This table lists minimum optical phonon frequency and volume per atom for 11 crystals of space group R-3m, all calculated with MACE-MPA-0 in MACE.

| crystal | min. optical phonon at Γ (cm⁻¹) | volume per atom (Å³) |
|---|---|---|
| SrCN2 | 182.9 | 17.65 |
| Ga3InCd2O8 | 101.4 | 12.48 |
| FeNiSi4 | 77.7 | 13.32 |
| MgZrBi2 | 75.8 | 27.51 |
| Hf4NbN5 | 69.7 | 11.54 |
| AuPt | 60.6 | 16.69 |
| NiMo | 48.4 | 13.42 |
| Li4GaIn2Sb | 38.2 | 19.30 |
| Mg6CuS7 | 23.1 | 17.51 |
| Zn2SbBr | -56.5 | 23.46 |
| Mn5NiO8 | -237.4 | 11.46 |

Between minimum optical phonon frequency and volume per atom there's no clear relation in this table. Of the crystals listed, 3 contain nickel. Their volume per atom averages 12.73 Å³, against 18.27 Å³ for the remaining ones. The range of volume per atom runs from 11.46 Å³ for Mn5NiO8 up to 27.51 Å³ for MgZrBi2. The convention in the table is simple: imaginary frequencies are shown as negative values. One of those is enough to say the structure isn't stable in this arrangement.